## Crystals with the spinel structure: computed minimum optical phonon frequency, volume per atom and maximum zone-centre phonon frequency without LO shift

I calculated the minimum optical phonon frequency, volume per atom and maximum zone-centre phonon frequency without LO shift of 9 crystals with the spinel structure with rigid-ion Morse in LAMMPS 22 Jul 2025. The results are in the table.

```
crystal  min. optical phonon at Γ (cm⁻¹)  volume per atom (Å³)  max. phonon at Γ, no LO shift (cm⁻¹)
Mg2ZrO4                           143.68                12.240                                   907
Al2CoO4                           192.91                 9.365                                   935
Mg2SnO4                           138.56                11.598                                   829
Al2NiO4                           198.50                 9.366                                   958
Mg2SiO4                           226.19                 9.679                                   881
Mn2SiO4                           138.17                10.558                                   858
Mg2GeO4                           192.81                10.368                                   878
Sc2ZnO4                           177.50                11.845                                   742
ZnCr2O4                           161.24                10.440                                   846
```

Crystals with a higher minimum optical phonon frequency mostly have a smaller volume per atom, though not without exceptions. Compare Mg2ZrO4 with Mn2SiO4: minimum optical phonon frequency 143.68 cm⁻¹ against 138.17 cm⁻¹, volume per atom 12.240 Å³ against 10.558 Å³. The minimum optical phonon frequency of Mg2ZrO4 is higher, and still its volume per atom is larger. With one element replaced by the next down its group, the volume per atom rises throughout: Mg2SiO4 9.679 Å³, Mg2GeO4 10.368 Å³, Mg2SnO4 11.598 Å³.